For 18 crystals of space group R-3, the band gap and mean nearest-neighbour distance were calculated with vdW-DF-cx in SIESTA, and the results are collected in the following table. Unlike the other quantities, the mean atomic mass follows from the formula and is not a calculated result.

\begin{tabular}{lrrr}
\hline
crystal & mean atomic mass (u) & band gap (eV) & mean nearest-neighbour distance (Å) \\
\hline
LiAsF6 & 24 & 4.5 & 1.833 \\
TiTa6 & 162 & 0.0 & 2.827 \\
ZrHf2S6 & 71 & 0.7 & 2.539 \\
TlMo6Te8 & 120 & 0.0 & 2.762 \\
La2AlInO6 & 52 & 4.0 & 2.040 \\
LiBi6Se8 & 126 & 0.0 & 2.889 \\
SrTiO3 & 37 & 3.7 & 2.009 \\
LiMo6Se8 & 81 & 0.0 & 2.557 \\
Na2ReMoO6 & 42 & 0.0 & 2.060 \\
ZrTa6 & 168 & 0.0 & 2.825 \\
LiIrF6 & 39 & 0.0 & 1.924 \\
TlMo6Se8 & 94 & 0.0 & 2.589 \\
LiVO3 & 21 & 2.6 & 1.799 \\
LiNbCl6 & 39 & 1.9 & 2.394 \\
LiNbO3 & 30 & 3.8 & 1.943 \\
LiTaO3 & 47 & 4.4 & 1.956 \\
AsTe3H & 92 & 0.0 & 2.393 \\
PTe3H & 83 & 0.0 & 2.381 \\
\hline
\end{tabular}

As a rule, though not without exceptions, the crystals with the larger mean nearest-neighbour distances are also those with the higher mean atomic masses. Comparison of LiNbCl6 with La2AlInO6 shows a departure from this pattern. The mean nearest-neighbour distance of LiNbCl6 is larger (2.394 Å compared with 2.040 Å), whereas its mean atomic mass is lower (39 u compared with 52 u). Among the crystals listed, LiBi6Se8 has the largest mean nearest-neighbour distance, at 2.889 Å, whereas the smallest mean nearest-neighbour distance, 1.799 Å, belongs to LiVO3.